**Computed substitution energy and distance to the site's neighbours of lead-doped crystals**

The table below lists the substitution energy and distance to the site's neighbours of 16 lead-doped crystals, calculated with SevenNet-l3i5 in SevenNet.

| crystal | crystal structure | defect | substitution energy (eV) | mean distance to neighbours (Å) |
|---|---|---|---|---|
| SiO2 | rutile | Pb-doped, cell of 48 atoms | 8.666 | 2.08 |
| ScTiN2 | P4/mmm | Pb-doped, cell of 32 atoms | 8.014 | 2.26 |
| AlBN2 | P-4m2 | Pb-doped, cell of 32 atoms | 7.736 | 2.12 |
| AlGaO3 | R3c | Pb-doped, cell of 40 atoms | 7.637 | 2.24 |
| AlF3 | Cmcm | Pb-doped, cell of 24 atoms | 6.965 | 2.31 |
| Zn3Al2SnO8 | Cm | Pb-doped, cell of 28 atoms | 6.641 | 2.23 |
| Ta2WMoN4 | P-6m2 | Pb-doped, cell of 32 atoms | 3.653 | 2.45 |
| FePt2MoSn2 | R3m | Pb-doped, cell of 24 atoms | 3.161 | 2.88 |
| GaFe | CsCl type | Pb-doped, cell of 32 atoms | 2.591 | 2.67 |
| Sr4SnO6 | R-3c | Pb-doped, cell of 44 atoms | 2.496 | 2.21 |
| GaCo | CsCl type | Pb-doped, cell of 32 atoms | 2.358 | 2.62 |
| Li3PSe4 | I-42m | Pb-doped, cell of 32 atoms | 1.713 | 2.93 |
| InN | rock salt | Pb-doped, cell of 32 atoms | 1.604 | 2.46 |
| LiAlS2 | P3m1 | Pb-doped, cell of 36 atoms | 1.287 | 2.90 |
| Al5InSb3As3 | P3m1 | Pb-doped, cell of 48 atoms | 0.718 | 2.80 |
| CdTe | zinc blende | Pb-doped, cell of 32 atoms | 0.606 | 3.12 |

On the whole, the distance to the site's neighbours tends to be smaller where the substitution energy is higher. Pb-doped AlF3 and Pb-doped Sr4SnO6 go against this. The substitution energy of Pb-doped AlF3 is higher (6.965 eV against 2.496 eV), but its distance to the site's neighbours is larger than that of Pb-doped Sr4SnO6 (2.31 Å against 2.21 Å). The smallest distance to the site's neighbours belongs to Pb-doped SiO2, at 2.08 Å. The largest belongs to Pb-doped CdTe, at 3.12 Å.